## A survey of sheets that contain vanadium: computed work function and net spin moment per atom

Calculations with VASP at the r2SCAN level supply the work function and net spin moment per atom of the 9 sheets that contain vanadium assembled in the table. All crystals were first relaxed at the PBEsol level, and these structures were then used throughout.

| crystal | work function (eV) | net moment per atom (μB) |
|---|---|---|
| Hf2V2Se5S3 | 5.64 | 0.19 |
| ZrHfV2Se5S3 | 5.64 | 0.19 |
| Zr2V2Se5S3 | 5.65 | 0.18 |
| VFeI6 | 5.67 | 0.38 |
| VSnSe2S2 | 5.88 | 0.18 |
| V3SnS8 | 5.95 | 0.25 |
| VFeBr6 | 6.08 | 0.38 |
| VCl3 | 6.19 | 0.50 |
| VCrCl6 | 6.25 | 0.62 |

The data suggest that the net spin moment per atom is generally larger in crystals whose work function is larger. A counterexample is provided by VSnSe2S2, whose work function is larger than that of Hf2V2Se5S3 (5.88 eV against 5.64 eV) while its net spin moment per atom is smaller (0.18 μB against 0.19 μB). The 4 crystals that contain selenium have a mean work function of 5.70 eV, compared with 6.03 eV for the remainder. With almost matching work functions of 5.65 eV and 5.67 eV, Zr2V2Se5S3 and VFeI6 nonetheless differ distinctly in net spin moment per atom (0.18 μB versus 0.38 μB).